Listed here are 12 crystals that contain iron with their maximum atomic spin moments. These are calculated values, obtained with r2SCAN in VASP 6.6.1, not measurements. All structures were first relaxed with PBEsol. Only then were the listed properties calculated, with a different method. Unlike the other columns, the mean atomic mass was not calculated but simply taken from the formula.

```
crystal      structure  max. spin moment of an atom (μB)  mean atomic mass (u)
FeBO3             R-3c                               4.2                  22.9
FeCoO2            P3m1                               3.8                  36.7
La2ScFeO6          R-3                               0.9                  47.5
CdFe4P4S        I4/mmm                               2.2                  49.2
Fe2SiGe          P-6m2                               1.9                  53.1
Mn2FeNi         P4/mmm                               3.3                  56.1
MnFeRhSi         F-43m                               3.2                  60.4
Fe4Co5NiRu2     I4/mmm                               2.9                  64.9
Mn4FeRh7Si4      P-43m                               3.7                  69.3
Ta2MnFe         P4/mmm                               1.4                 118.2
FeNiPt2           P2/m                               3.2                 126.2
MnFePt6          Fm-3m                               4.0                 160.2
```

Of the crystals listed, FeBO3 has the largest maximum atomic spin moment, at 4.2 μB, and La2ScFeO6 has the smallest maximum atomic spin moment, at 0.9 μB. The maximum atomic spin moment does not follow the mean atomic mass in any clear way across the crystals listed.